For 9 films with (001) faces that contain cobalt, the mean nearest-neighbour distance and surface energy were calculated with MEAM, using LAMMPS 22 Jul 2025. The results are collected in the following table.

| crystal | crystal structure | film | mean nearest-neighbour distance (Å) | surface energy (J/m²) |
|---|---|---|---|---|
| Co3Cu2(001) | Immm | 19.0 Å | 2.4720 | 1.5 |
| Al6Co(001) | C2/m | 12.7 Å | 2.6038 | 1.0 |
| Fe2Co2Ni(001) | C2/m | 5.5 Å | 2.4884 | 2.3 |
| CoPd(001) | Fd-3m | 5.6 Å | 2.5527 | 2.0 |
| CoPt(001) | P2/m | 19.4 Å | 2.6151 | 2.0 |
| Fe4Co(001) | I4/mmm | 21.4 Å | 2.4692 | 2.5 |
| Co(001) | fcc | 8.7 Å | 2.4326 | 2.1 |
| FeCo(001) | Cmme | 7.9 Å | 2.4280 | 2.4 |
| Co2Pd(001) | Immm | 7.9 Å | 2.5338 | 2.1 |

- As a tendency, the surface energy decreased across the table as the mean nearest-neighbour distance increased.
- This did not hold for Co2Pd(001) and Co3Cu2(001). The mean nearest-neighbour distance of Co2Pd(001) was larger (2.5338 Å against 2.4720 Å), while its surface energy was higher (2.1 J/m² against 1.5 J/m²).
- Of all the crystals listed, CoPt(001) had the largest mean nearest-neighbour distance and FeCo(001) the smallest.
- For Co3Cu2(001) and Fe4Co(001), the mean nearest-neighbour distance was almost the same (2.4720 Å and 2.4692 Å), while the surface energy was not (1.5 J/m² and 2.5 J/m²).